# Crystals of three elements, maximum zone-centre phonon frequency without LO shift and formation energy from calculation

We report calculated maximum zone-centre phonon frequency without LO shift and formation energy for 19 crystals of three elements. Calculations used SevenNet-0 in SevenNet 0.13.0.

```
crystal	max. phonon at Γ, no LO shift (cm⁻¹)	formation energy (eV/atom)
KInCu (half-Heusler)	137.1	0.27
In2CuAu3 (P4mm)	147.8	-0.11
NiAg2Sn (Pm)	200.3	0.02
CuPt2Mo2 (I4mm)	232.5	-0.20
Ni2PdPt (C2/m)	242.5	0.00
VAlBi (P3_112)	243.6	0.26
NiRuGe2 (P2_1)	256.9	-0.33
CaSnS2 (R-3m)	261.4	-1.21
Zr2HfS6 (P-3m1)	268.6	-1.39
In7As6P (R3m)	291.9	-0.22
MgZn5S6 (R3)	321.0	-0.90
VW3Si5 (Imm2)	323.8	-0.39
Mn3Al3Co2 (P-6m2)	352.3	-0.24
ZrNbSi4 (Amm2)	362.4	-0.58
Li2AgF6 (P-42_1m)	474.5	-1.66
AlInO3 (Imma)	677.0	-2.22
AlPO4 (I-4)	1083.2	-2.71
SnSiO4 (P321)	1124.1	-2.06
Si2CO6 (C222)	1222.5	-2.14
```

In most cases the formation energy is lower where the maximum zone-centre phonon frequency without LO shift is higher. For Mn3Al3Co2 and CaSnS2 the trend does not hold: Mn3Al3Co2 has the higher maximum zone-centre phonon frequency without LO shift (352.3 cm⁻¹, 261.4 cm⁻¹ for CaSnS2), and its formation energy of -0.24 eV/atom is higher than the -1.21 eV/atom of CaSnS2. A further deviation occurs for VAlBi and In2CuAu3. With maximum zone-centre phonon frequency without LO shift values of 243.6 cm⁻¹ and 147.8 cm⁻¹, VAlBi has the higher maximum zone-centre phonon frequency without LO shift, yet its formation energy (0.26 eV/atom) is higher than that of In2CuAu3 (-0.11 eV/atom). The formation energy of KInCu, 0.27 eV/atom, is the maximum of the set. The minimum, -2.71 eV/atom, belongs to AlPO4. Averaged over the 4 crystals that contain oxygen, the formation energy is -2.28 eV/atom. The other crystals average -0.45 eV/atom.